Surface energy and mean nearest-neighbour distance of films that contain cadmium

Calculation setup: PET-OMAD-S, code UPET. The table gives surface energy and mean nearest-neighbour distance for 12 films that contain cadmium.

```
crystal          crystal structure    film  surface energy (J/m²)  mean nearest-neighbour distance (Å)
MgZn2CdO4(010)                Amm2   7.9 Å                  2.453                                1.904
CdO(110)                 rock salt   5.0 Å                  1.391                                2.288
Mg4CdAg5(110)               P4/mmm   9.5 Å                  0.881                                2.812
CdAg(110)                CsCl type  14.1 Å                  0.861                                2.872
Mg5Cd(010)                    C2/m  14.3 Å                  0.758                                3.048
CaLaCd2(110)               Heusler   5.4 Å                  0.640                                3.177
ZnCd4Se3S2(100)               Imm2   6.2 Å                  0.399                                2.448
CdSnSb2(11-20)                 R3m   4.7 Å                  0.353                                2.753
CdSe(10-10)               wurtzite  11.2 Å                  0.301                                2.586
CdCN2(110)                   I-42d  10.3 Å                  0.283                                1.451
Cd5Te3Se2(100)               I-4m2   4.5 Å                  0.242                                2.645
HgCdTe2(11-20)                P3m1   6.8 Å                  0.195                                2.763
```

I see no consistent connection between mean nearest-neighbour distance and surface energy in these data. Surface energy ranges from 0.195 J/m² for HgCdTe2(11-20) to 2.453 J/m² for MgZn2CdO4(010). For the 3 entries that contain magnesium, the average surface energy comes to 1.364 J/m², and for the remainder to 0.518 J/m².